Listed are 15 crystals of three elements together with their mean nearest-neighbour distance, formation energy and density. The numbers come from calculations with r2SCAN, run in VASP. Keep in mind that the mean atomic mass is simply worked out from the formula and is not an output of the calculations.

```
crystal           mean nearest-neighbour distance (Å)  formation energy (eV/atom)  density (g/cm³)  mean atomic mass (u)
Hf2TiO6 (P-3m1)                                2.1115                     -3.5808             9.08                  55.6
Ti3NbO8 (P6_3mc)                               1.9563                     -3.1401             4.29                  30.4
HfTa3O8 (Pmmm)                                 2.0261                     -3.0490             9.81                  70.8
TiFe2O4 (spinel)                               1.9182                     -2.1942             4.92                  31.9
Ca3GeS (Imma)                                  2.7780                     -1.2600             2.62                  45.0
Rb4TeS (R-3m)                                  3.4329                     -1.1964             3.05                  83.6
MgZnS2 (P4/mmm)                                2.5642                     -1.1670             3.79                  38.5
MgPbSe2 (P6_3mc)                               2.6653                     -0.9246             5.05                  97.4
AgAsO3 (R-3c)                                  1.8137                     -0.7409             5.11                  46.2
MgMoN2 (P3m1)                                  2.1154                     -0.7057             6.22                  37.1
Ge2SiN4 (Pm)                                   1.7881                     -0.5403             4.61                  32.8
TiAu7Pt (Imm2)                                 2.7605                     -0.1430            17.40                 180.2
TiNiSi4 (Amm2)                                 2.4414                     -0.1386             4.58                  36.5
Nb4WMo3 (I4/mmm)                               2.7864                     -0.1148            10.47                 105.4
Ti3Co7Mo3 (R3m)                                2.4643                     -0.0426             8.63                  64.9
```

Looking down the table, you will see that a higher mean atomic mass mostly comes with a larger mean nearest-neighbour distance, although not in every case. The trend does not hold for MgZnS2 compared with HfTa3O8. Although MgZnS2 has the larger mean nearest-neighbour distance, 2.5642 Å against 2.0261 Å, its mean atomic mass of 38.5 u is lower than the 70.8 u of HfTa3O8.